# Computed mean nearest-neighbour distance and surface energy of films with (0001) faces

Here 13 films with (0001) faces are listed with mean nearest-neighbour distance and surface energy. These values were calculated in the unnamed plane-wave code with r2SCAN.

| crystal | crystal structure | film | mean nearest-neighbour distance (Å) | surface energy (J/m²) |
|---|---|---|---|---|
| Pt2Sn3(0001) | P6_3/mmc | 13.0 Å | 2.729 | 0.83 |
| Y2O3(0001) | P-3m1 | 11.6 Å | 2.273 | 0.91 |
| Ag(0001) | P6_3/mmc | 4.7 Å | 2.883 | 0.91 |
| Sn3N4(0001) | P6_3/m | 3.5 Å | 2.011 | 0.99 |
| MoSiSn(0001) | P3_212 | 4.7 Å | 2.552 | 1.15 |
| Zr3C2(0001) | R-3c | 10.7 Å | 2.261 | 1.16 |
| GaInO3(0001) | R-3 | 14.3 Å | 1.981 | 1.34 |
| AlGa8Ni6(0001) | R-3 | 9.7 Å | 2.400 | 1.59 |
| Ti2O3(0001) | R-3c | 7.0 Å | 1.919 | 1.84 |
| Ti(0001) | P6/mmm | 9.3 Å | 2.648 | 2.04 |
| Ti3Ga(0001) | P6_3/mmc | 11.5 Å | 2.779 | 2.11 |
| Os(0001) | hcp | 13.0 Å | 2.625 | 3.18 |
| W4Mo(0001) | R-3m | 4.5 Å | 2.484 | 3.75 |

Sorting the table by the surface energy does not bring the mean nearest-neighbour distances into any clear order. Of the crystals in the table, Ag(0001) has the largest mean nearest-neighbour distance, at 2.883 Å. The smallest mean nearest-neighbour distance belongs to Ti2O3(0001), at 1.919 Å.